For this exercise, 8 crystals that contain cadmium were calculated with LDA in CP2K, and the table gives their band gap, density and volume per atom. Keep in mind that the mean atomic mass needs no calculation of this kind, since the formula alone fixes it.

```
crystal             band gap (eV)  density (g/cm³)  volume per atom (Å³)  mean atomic mass (u)
MgCdI2Br2 (Pmm2)              2.0             4.49                  33.9                  91.7
Zn2CdTe2Se (Cm)               0.7             5.87                  27.2                  96.2
Cd2Ge2Te3Se (Pmmm)            0.0             6.92                  25.0                 104.0
Cd3HgS4 (P-4m2)               0.4             5.64                  24.5                  83.3
MgCd2S3 (P3m1)                1.3             4.02                  23.8                  57.6
KYCdN2 (P-4m2)                0.2             4.23                  21.1                  53.7
Mg3Cd (P6_3/mmc)              0.0             3.68                  20.9                  46.3
CdGeH2O4 (Pm)                 1.5             6.05                   8.6                  31.4
```

If we sort the crystals by band gap, the volume per atom goes up and down without a clear pattern. With LDA, calculated volumes usually come out a little too small, so the densities come out a little too high.